Results for crystals that contain tellurium: density of states at the Fermi level and mean nearest-neighbour distance

Listed below are the density of states at the Fermi level and mean nearest-neighbour distance of 14 crystals that contain tellurium. All values were calculated at the PBE+D3(BJ) level, with GPAW 26.7.0 used throughout.

```
crystal      structure  DOS at the Fermi level (states/eV per atom)  mean nearest-neighbour distance (Å)
ReTeS              R3m                                         0.91                                2.497
Re2TeSe3          P3m1                                         0.82                                2.547
PtMoTeSe3         P3m1                                         0.44                                2.574
ReTeSe             R3m                                         0.82                                2.581
Ti2TeSe3          P3m1                                         0.49                                2.591
NbMoTeSe3         P3m1                                         0.88                                2.592
PtTeS            P-6m2                                         0.59                                2.594
PtTeSe            P3m1                                         0.36                                2.609
Ga4Te3Se3           Cm                                         0.26                                2.629
GaAsTeSe2          R3m                                         0.07                                2.671
VSn2Te3SeS2       P3m1                                         0.64                                2.677
PtTe2        CdI2 type                                         0.45                                2.701
NbTe2             C2/m                                         0.41                                2.733
GaSbTeSe2          R3m                                         0.15                                2.758
```

Where the mean nearest-neighbour distance is larger, the density of states at the Fermi level is mostly lower. Not every pair fits. For VSn2Te3SeS2 the mean nearest-neighbour distance is 2.677 Å and the density of states at the Fermi level is 0.64 states/eV per atom. For PtMoTeSe3 they are 2.574 Å and 0.44 states/eV per atom. The density of states at the Fermi level of VSn2Te3SeS2 is higher, although its mean nearest-neighbour distance is larger. An exception is likewise recorded for PtTe2 relative to PtTeSe. The larger mean nearest-neighbour distance belongs to PtTe2, at 2.701 Å against 2.609 Å, yet a density of states at the Fermi level of 0.45 states/eV per atom is obtained for PtTe2, which is higher than the 0.36 states/eV per atom of PtTeSe. Although GaAsTeSe2 and VSn2Te3SeS2 have almost equal mean nearest-neighbour distances (2.671 Å and 2.677 Å), a clear difference in the density of states at the Fermi level is found, with 0.07 states/eV per atom against 0.64 states/eV per atom. Of all entries, ReTeS has the highest density of states at the Fermi level and GaAsTeSe2 the lowest, with 0.91 states/eV per atom and 0.07 states/eV per atom respectively. The mean density of states at the Fermi level is 0.16 states/eV per atom for the 3 crystals that contain gallium and 0.62 states/eV per atom for those that do not.